Here 8 crystals of space group Pmm2 appear with their minimum optical phonon frequency, mean nearest-neighbour distance and maximum zone-centre phonon frequency without LO shift, each computed with PBE using VASP 6.6.1.

```json
[
  {"crystal": "NaLaZr2O6", "min. optical phonon at Γ (cm⁻¹)": 51, "mean nearest-neighbour distance (Å)": 2.14, "max. phonon at Γ, no LO shift (cm⁻¹)": 736.40},
  {"crystal": "TaSiSnC", "min. optical phonon at Γ (cm⁻¹)": 75, "mean nearest-neighbour distance (Å)": 2.15, "max. phonon at Γ, no LO shift (cm⁻¹)": 806.36},
  {"crystal": "Al8AsP7", "min. optical phonon at Γ (cm⁻¹)": 85, "mean nearest-neighbour distance (Å)": 2.39, "max. phonon at Γ, no LO shift (cm⁻¹)": 455.18},
  {"crystal": "Al3InAs2P2", "min. optical phonon at Γ (cm⁻¹)": 62, "mean nearest-neighbour distance (Å)": 2.45, "max. phonon at Γ, no LO shift (cm⁻¹)": 418.53},
  {"crystal": "AlInBiAs", "min. optical phonon at Γ (cm⁻¹)": 39, "mean nearest-neighbour distance (Å)": 2.65, "max. phonon at Γ, no LO shift (cm⁻¹)": 298.87},
  {"crystal": "CuIrW2", "min. optical phonon at Γ (cm⁻¹)": 81, "mean nearest-neighbour distance (Å)": 2.72, "max. phonon at Γ, no LO shift (cm⁻¹)": 223.11},
  {"crystal": "Ca2Li2SbAs", "min. optical phonon at Γ (cm⁻¹)": 25, "mean nearest-neighbour distance (Å)": 2.75, "max. phonon at Γ, no LO shift (cm⁻¹)": 434.26},
  {"crystal": "SnPbSeS", "min. optical phonon at Γ (cm⁻¹)": 23, "mean nearest-neighbour distance (Å)": 2.89, "max. phonon at Γ, no LO shift (cm⁻¹)": 158.12}
]
```

- NaLaZr2O6 shows the smallest mean nearest-neighbour distance, 2.14 Å, and SnPbSeS the largest, 2.89 Å.
- Crystals with a higher maximum zone-centre phonon frequency without LO shift mostly have a smaller mean nearest-neighbour distance.
- Ca2Li2SbAs and AlInBiAs go against this tendency: Ca2Li2SbAs has the higher maximum zone-centre phonon frequency without LO shift (434.26 cm⁻¹ against 298.87 cm⁻¹), yet its mean nearest-neighbour distance is larger (2.75 Å against 2.65 Å).